We ran PBE calculations in the unnamed code for 9 silicon-doped crystals. The table gives the resulting distance to the site's neighbours and change in volume per atom for each of them.

```
crystal    crystal structure                      defect  mean distance to neighbours (Å)  change in volume (%)
In6SbAs5                  Pm  Si-doped, cell of 24 atoms                            2.605                -0.449
Ta4As3P                   C2  Si-doped, cell of 32 atoms                            2.600                -0.195
Y2ScInN4               I-4m2  Si-doped, cell of 32 atoms                            2.594                 4.760
Ga4SbAsP2                R3m  Si-doped, cell of 32 atoms                            2.402                -2.380
Co2NiS4             I4_1/amd  Si-doped, cell of 28 atoms                            2.298                 1.333
Al2PN                    R3m  Si-doped, cell of 52 atoms                            1.807                -0.612
Ga5InN6                 P3m1  Si-doped, cell of 36 atoms                            1.806                -0.332
GaN              zinc blende  Si-doped, cell of 54 atoms                            1.804                -0.062
AlN                 wurtzite  Si-doped, cell of 48 atoms                            1.795                 0.158
```

The largest change in volume per atom in the table belongs to Si-doped Y2ScInN4, with 4.760 %, and the smallest to Si-doped Ga4SbAsP2, with -2.380 %. For these crystals, the distance to the site's neighbours and the change in volume per atom appear to be unrelated. If you take only the 3 crystals that contain phosphorus, the mean change in volume per atom is -1.062 %, compared with 0.901 % for the rest.